For 16 crystals that contain gold, we calculated the product of resistivity and mean free path and elastic constant C12 with PBEsol in VASP 6.6.1, and the results are listed in the table.

| crystal | resistivity × mean free path (×10⁻¹⁶ Ω m²) | C12 (GPa) |
|---|---|---|
| Co3Au (Cu3Au type) | 6.2 | 165.0 |
| AuPd3 (Cu3Au type) | 6.5 | 178.2 |
| AuPt (P4/mmm) | 7.3 | 171.6 |
| InCuAu (half-Heusler) | 8.4 | 100.0 |
| InCuAu2 (P4/mmm) | 8.7 | 107.2 |
| Ag3Au (Cu3Au type) | 9.1 | 119.5 |
| Au3Pd (Cu3Au type) | 9.5 | 171.5 |
| In2Ni3Au (P6/mmm) | 10.0 | 124.7 |
| CoAuSn2 (P-3m1) | 10.1 | 97.4 |
| AgAuSn2 (P-3m1) | 10.9 | 78.2 |
| AuPdSn4 (P4/mmm) | 10.9 | 86.4 |
| Li2AuSn (F-43m) | 11.8 | 58.7 |
| MgAuSn (half-Heusler) | 12.1 | 61.3 |
| InAu2 (I4/mcm) | 12.6 | 105.1 |
| LiAu3 (Cu3Au type) | 13.2 | 115.0 |
| Y3Zn2Au (P4/mmm) | 15.5 | 59.2 |

The largest product of resistivity and mean free path in the table belongs to Y3Zn2Au, at 15.5 ×10⁻¹⁶ Ω m², and the smallest to Co3Au, at 6.2 ×10⁻¹⁶ Ω m². In most cases, going to a crystal with a larger product of resistivity and mean free path brings a lower elastic constant C12. LiAu3 and AgAuSn2 run against this: LiAu3 has the larger product of resistivity and mean free path (13.2 ×10⁻¹⁶ Ω m² against 10.9 ×10⁻¹⁶ Ω m²), yet its elastic constant C12 is higher (115.0 GPa against 78.2 GPa). Look also at In2Ni3Au and InCuAu. The product of resistivity and mean free path is larger for In2Ni3Au, with 10.0 ×10⁻¹⁶ Ω m² against 8.4 ×10⁻¹⁶ Ω m² for InCuAu. The elastic constant C12 of In2Ni3Au, however, is higher: 124.7 GPa for In2Ni3Au against 100.0 GPa for InCuAu.